### Calculated bulk modulus, volume per atom and Young's modulus for crystals that contain aluminium

In this experiment 10 crystals that contain aluminium were calculated with PET-OMat-S in UPET 0.3.1, and their bulk modulus, volume per atom and Young's modulus are set out below.

| crystal | structure | bulk modulus (GPa) | volume per atom (Å³) | Young's modulus (GPa) |
|---|---|---|---|---|
| AlGa8InSb10 | Pm | 42.97 | 30.666 | 67.0 |
| MnAl2FeSn2 | P-4m2 | 77.99 | 17.221 | 106.6 |
| Al2PN | P-4m2 | 120.01 | 15.048 | 173.7 |
| Y2AlGaPd8 | Cmmm | 127.11 | 17.767 | 120.3 |
| Al3Fe4Ni | Cmmm | 127.52 | 11.619 | 138.5 |
| Al3Rh | P6_3/mmc | 130.58 | 15.558 | 136.6 |
| Al2NiCu5 | Pn-3m | 141.56 | 12.177 | 107.8 |
| LuScAl4O8 | C2/m | 156.84 | 11.237 | 151.7 |
| YScAl4N6 | Cm | 166.63 | 12.199 | 213.8 |
| ScAl3N4 | P-43m | 170.37 | 11.618 | 214.4 |

Of the crystals in the table, ScAl3N4 has the highest Young's modulus, at 214.4 GPa, and AlGa8InSb10 the lowest, at 67.0 GPa. On the whole, the bulk modulus is higher where the Young's modulus is higher. Al2PN and Al2NiCu5 do not fit the pattern. With 173.7 GPa, Al2PN has a higher Young's modulus than Al2NiCu5 with 107.8 GPa, yet the bulk modulus of Al2PN (120.01 GPa) is lower than that of Al2NiCu5 (141.56 GPa).